The ionisation energy, electron affinity and band gap of 13 sheets that contain sulfur are shown below. They were computed with VASP 6.6.1 at the rSCAN level. The crystal structures had been relaxed with PBEsol before these calculations.

```
crystal    ionisation energy (eV)  electron affinity (eV)  band gap (eV)
WMo2Te2S4                     5.4                    3.79          1.622
NbReW2S8                      5.7                    4.54          1.183
NbReWMoS8                     5.8                    4.57          1.242
NbReMo2S8                     5.8                    4.58          1.247
WMo2Se2S4                     5.9                    4.00          1.848
WMoS4                         6.1                    4.12          1.932
As2S3                         6.1                    3.80          2.252
Hf3Se2S4                      6.2                    5.09          1.144
Zr3Se2S4                      6.3                    5.28          0.994
PtSnS4                        6.4                    4.94          1.480
GaS                           6.6                    3.57          3.014
PtS2                          6.7                    4.64          2.047
HfSnS4                        6.9                    6.26          0.650
```

The band gap of GaS is 3.014 eV. This is the largest value in the table. The band gap of HfSnS4 is the smallest, at 0.650 eV. The table shows a tendency. The larger the band gap, the smaller the electron affinity, in most cases.

The tendency does not hold for PtSnS4 and NbReW2S8. The band gap of PtSnS4 is larger: 1.480 eV against 1.183 eV. But its electron affinity is larger: 4.94 eV against 4.54 eV. PtS2 and WMo2Te2S4 likewise depart from the pattern. Although PtS2 has a larger band gap (2.047 eV versus 1.622 eV), its electron affinity is larger (4.64 eV versus 3.79 eV).